For each of 14 crystals of space group Im-3m, the table gives density, bulk modulus and volume per atom. The values come from calculations with PBE, carried out in VASP.

| crystal | density (g/cm³) | bulk modulus (GPa) | volume per atom (Å³) |
|---|---|---|---|
| Cs4I3Br | 4.203 | 10 | 49.007 |
| Cs4IBr3 | 4.164 | 11 | 44.775 |
| Cs3KBr4 | 3.888 | 13 | 40.434 |
| AgSe3 | 6.614 | 70 | 21.640 |
| GeAs3 | 6.095 | 74 | 20.255 |
| Li4Mg3Hg | 3.255 | 28 | 19.213 |
| Sc4Al3Ru | 4.037 | 94 | 18.607 |
| Li4MgHg3 | 7.355 | 31 | 18.453 |
| AgS3 | 4.823 | 83 | 17.562 |
| Al4RhIr3 | 11.958 | 222 | 13.669 |
| Al3Ru4Ge | 8.543 | 212 | 13.553 |
| Al4NiCu3 | 5.723 | 131 | 12.959 |
| Al4Ni3Cu | 5.832 | 150 | 12.370 |
| Fe4Co3Ni | 8.300 | 190 | 11.475 |

The bulk modulus is highest for Al4RhIr3 (222 GPa) and lowest for Cs4I3Br (10 GPa). Where the bulk modulus is higher, the volume per atom is mostly smaller. Against the trend, Al4RhIr3, although its bulk modulus (222 GPa) is higher than that of Al4Ni3Cu (150 GPa), has a volume per atom of 13.669 Å³, which is larger than the 12.370 Å³ of Al4Ni3Cu. For the 3 entries that contain bromine, the mean bulk modulus is 11 GPa, compared with 117 GPa for all other entries.